### Calculated Poisson's ratio and product of resistivity and mean free path, crystals of the CsCl type

For 7 crystals of the CsCl type, the Poisson's ratio and product of resistivity and mean free path were calculated with r2SCAN in VASP 6.6.1 and collected in the table below.

```
crystal  Poisson's ratio  resistivity × mean free path (×10⁻¹⁶ Ω m²)
GaNi                0.37                                        7.14
LaMg                0.24                                       15.96
VCr                 0.43                                        5.36
MgAu                0.34                                        8.82
GaCo                0.32                                       15.49
NbMo                0.34                                        6.58
AlIr                0.31                                       24.51
```

The Poisson's ratio ranged from 0.24 for LaMg to 0.43 for VCr. A higher Poisson's ratio tended to go with a smaller product of resistivity and mean free path in this table. GaNi and NbMo did not fit this. The Poisson's ratio of GaNi was higher (0.37 against 0.34), but its product of resistivity and mean free path, 7.14 ×10⁻¹⁶ Ω m², was larger than the 6.58 ×10⁻¹⁶ Ω m² of NbMo.